This table covers 14 crystals of space group Cmmm. Its columns give the volume per atom and Young's modulus, computed with MACE-MPA-0 using MACE.

| crystal | volume per atom (Å³) | Young's modulus (GPa) |
|---|---|---|
| FeNiBi2 | 20.41 | 67 |
| MgPdF4 | 13.03 | 85 |
| In3Ni2Au | 19.40 | 100 |
| Zr2InCoAu | 19.19 | 109 |
| Ca3ZnO4 | 13.13 | 127 |
| NbRu3O8 | 11.25 | 163 |
| HfTiCo4Ge4 | 14.36 | 165 |
| La2LuTaO7 | 14.72 | 179 |
| Al4CoIr | 15.99 | 186 |
| Mn3Co2NiSi6 | 13.22 | 198 |
| Fe4Ni3Pt | 12.12 | 202 |
| Ni2CuO3 | 9.52 | 239 |
| Lu2Co5RuB4 | 11.08 | 267 |
| CrSiO4 | 9.05 | 305 |

The volume per atom and the Young's modulus tend to go opposite ways. A larger volume per atom usually comes with a lower Young's modulus. There can be exceptions. Not every pair follows this. For Al4CoIr, the volume per atom is 15.99 Å³, above the 13.03 Å³ of MgPdF4. But the Young's modulus of Al4CoIr is 186 GPa, which is higher than the 85 GPa of MgPdF4. In the table, FeNiBi2 has the largest volume per atom. That value is 20.41 Å³. At the other end sits CrSiO4, with 9.05 Å³. Take NbRu3O8 and Lu2Co5RuB4. The volume per atom barely differs, 11.25 Å³ versus 11.08 Å³. The Young's modulus does differ, 163 GPa versus 267 GPa. A word of caution. Some of these crystals exist only on paper. Calculations of this kind cannot tell whether they can be made.